The following table contains calculated values of the volume per atom and minimum direct gap for 17 crystals of four elements. The calculations were carried out in VASP with PBEsol.

| crystal | structure | volume per atom (Å³) | minimum direct gap (eV) |
|---|---|---|---|
| Ga3In2B3N8 | Pm | 10.028 | 0.37 |
| Hf2WGeO8 | P2 | 13.670 | 0.81 |
| ZnHgSeS | R3m | 23.875 | 0.17 |
| KLaC2O6 | Cm | 13.363 | 4.21 |
| CaHfCo2O6 | R32 | 9.546 | 0.34 |
| Sc2In2As3F3 | C2 | 21.512 | 0.17 |
| MgHf2CdO6 | Pmn2_1 | 11.687 | 3.16 |
| AlGa3As2P2 | R3m | 21.416 | 1.11 |
| CsLiMoS4 | F-43m | 39.483 | 1.74 |
| Al2GaInN4 | R3m | 11.891 | 1.01 |
| LaYV2O8 | I-4m2 | 14.034 | 2.98 |
| MgZn3Cd4O8 | Pm | 13.904 | 0.22 |
| CaPbC2O6 | R-3 | 13.327 | 4.18 |
| Cd2SeSO8 | Amm2 | 13.779 | 2.45 |
| Ba2TaGaN4 | P4mm | 16.292 | 0.66 |
| Zr2HfGeO8 | I-4 | 10.791 | 4.30 |
| Cs2InCuCl6 | P-3m1 | 27.582 | 1.02 |

The volume per atom ranges from 9.546 Å³ for CaHfCo2O6 to 39.483 Å³ for CsLiMoS4. No clear relation between the volume per atom and the minimum direct gap is seen in this table.